Band gaps of crystals that contain silicon

MS1 calculations in VASP 6.6.1 gave the band gaps listed here for 8 crystals that contain silicon. All crystal structures had been relaxed with another method, HSE06, before these runs. Mean atomic mass is fixed by the formula and is not a result of the calculations.

```
crystal     structure  mean atomic mass (u)  band gap (eV)
SiGeN2O            Cc                    29           4.46
BeAg2SiS4          C2                    48           1.79
BeAg2SiS4         I-4                    48           2.72
BeAg2SiS4          P1                    48           2.24
SiSn6O8         F-43m                    58           1.57
Cd2SiSnP4         I-4                    62           1.67
SiPb6O8         F-43m                    93           2.38
CdCu2SiTe4       Ama2                    97           0.54
```

The largest band gap belongs to SiGeN2O at 4.46 eV, the smallest band gap to CdCu2SiTe4 at 0.54 eV. Where the band gap is larger, the mean atomic mass is usually lower.

Compare SiPb6O8 and BeAg2SiS4 (C2): the band gap of SiPb6O8 is larger (2.38 eV against 1.79 eV), but its mean atomic mass is higher (93 u against 48 u). Of the crystals, 3 contain oxygen. Their mean band gap is 2.80 eV, against 1.79 eV for the others.